## Calculated lattice parameter c and Debye temperature of crystals with the wurtzite structure

The following table holds the lattice parameter c and Debye temperature of 12 crystals with the wurtzite structure. The values come from calculations in Quantum ESPRESSO with PBEsol.

```
crystal   c (Å)  elastic Debye temperature (K)
BP       5.2748                        1066.49
BAs      5.5683                         682.07
CdO      5.6715                         207.03
InN      5.7035                         373.38
MoN      6.1880                         407.09
GaP      6.3147                         429.67
AlP      6.3367                         526.45
BeTe     6.5194                         331.43
LiBr     6.6163                         165.71
InP      6.8049                         291.96
CuI      6.8895                         186.83
HgTe     7.5639                         133.60
```

The lattice parameter c and the Debye temperature tend to move in opposite directions: where the lattice parameter c is larger, the Debye temperature is mostly lower. Compared with CdO, AlP has a larger lattice parameter c (6.3367 Å against 5.6715 Å) but a Debye temperature that is higher (526.45 K against 207.03 K). This pair runs against the tendency. The Debye temperature ranges from 133.60 K for HgTe to 1066.49 K for BP.